**Minimum optical phonon frequency and density of crystals that contain arsenic**

For 7 crystals that contain arsenic, we calculate the minimum optical phonon frequency and density with PBEsol, running the calculations in VASP, and collect the results in the table below.

| crystal | min. optical phonon at Γ (cm⁻¹) | density (g/cm³) |
|---|---|---|
| MgAgAs (half-Heusler) | 138.23 | 5.8 |
| Al4GaAs5 (Imm2) | 67.53 | 4.0 |
| ScAsO4 (I4_1/amd) | 82.72 | 4.4 |
| ZnInAs (half-Heusler) | 93.40 | 6.1 |
| Ga3AsN2 (I-4m2) | 86.71 | 5.9 |
| GaInBAs3 (Imm2) | 48.60 | 5.5 |
| CaAuAs (P6_3mc) | 49.98 | 8.0 |

CaAuAs has the highest density in the table, 8.0 g/cm³, while Al4GaAs5 has the lowest, 4.0 g/cm³. This set of crystals reveals no clear connection between the minimum optical phonon frequency and the density.